# Gap between filled and empty levels, defect formation energy and maximum atomic spin moment, computed for point defects in crystals that contain silicon

The following table gives gap between filled and empty levels, defect formation energy and maximum atomic spin moment for 7 point defects in crystals that contain silicon, as calculated by VASP at the r2SCAN level.

```
crystal    crystal structure                                      defect  gap between filled and empty levels (eV)  defect formation energy (eV)  max. spin moment of an atom (μB)
SiO2                   I-42d                Si vacancy, cell of 23 atoms                                     1.423                           7.3                             0.741
Mg2TiSiO6                 R3                Ti vacancy, cell of 39 atoms                                     0.000                          15.0                             0.594
SiGeO4                    C2            F interstitial, cell of 37 atoms                                     1.164                           0.0                             0.504
SnSiO4                    Pc                Sn vacancy, cell of 23 atoms                                     0.318                          10.0                             0.499
TiSiC2                  P3m1  Ti vacancy (site 1 of 3), cell of 35 atoms                                     0.000                           8.4                             0.296
MgSiO3                   R3c                Mg vacancy, cell of 39 atoms                                     0.041                           9.0                             0.270
Ge2SiN4                   Cc   N vacancy (site 2 of 4), cell of 27 atoms                                     0.411                           3.6                             0.255
```

Defect formation energy: maximum 15.0 eV for the Ti vacancy in Mg2TiSiO6, minimum 0.0 eV for the F interstitial in SiGeO4. In most cases, the higher the defect formation energy, the smaller the gap between filled and empty levels. One exception: defect formation energy is 10.0 eV for the Sn vacancy in SnSiO4 and 8.4 eV for the Ti vacancy in TiSiC2, while gap between filled and empty levels is 0.318 eV for the Sn vacancy in SnSiO4 and 0.000 eV for the Ti vacancy in TiSiC2, so the gap between filled and empty levels of the Sn vacancy in SnSiO4 is larger despite its higher defect formation energy. Neutral defects only. Atoms added or removed are exchanged with the pure elements.